Density of states near the Fermi level and Fermi velocity in a set of crystals that contain fluorine

Calculations with LDA, run in GPAW, provide the density of states near the Fermi level and Fermi velocity of the 7 crystals that contain fluorine listed below. The mean atomic mass is not a result of the calculations but follows directly from the chemical formula.

```
crystal,structure,DOS within 0.2 eV of the Fermi level (states/eV per atom),mean atomic mass (u),mean Fermi velocity (×10⁵ m/s)
CuF,rock salt,1.0,41,1.668
AuF,rock salt,0.8,108,2.748
NbTeF2,P4/mmm,0.5,65,4.930
TaVF,Cm,0.5,84,3.700
Cu2NF,P-4m2,0.3,40,3.703
CdPbPF,P-6m2,0.3,92,6.510
CdCuPF,P-6m2,0.2,56,6.758
```

Among the crystals in the table, CdCuPF has the highest Fermi velocity, at 6.758 ×10⁵ m/s, while CuF has the lowest, at 1.668 ×10⁵ m/s. A higher Fermi velocity is usually accompanied by a lower density of states near the Fermi level in this table. Not every pair follows the trend. NbTeF2, whose Fermi velocity is higher than that of Cu2NF (4.930 ×10⁵ m/s versus 3.703 ×10⁵ m/s), has a density of states near the Fermi level of 0.5 states/eV per atom, which is higher than the 0.3 states/eV per atom found for Cu2NF.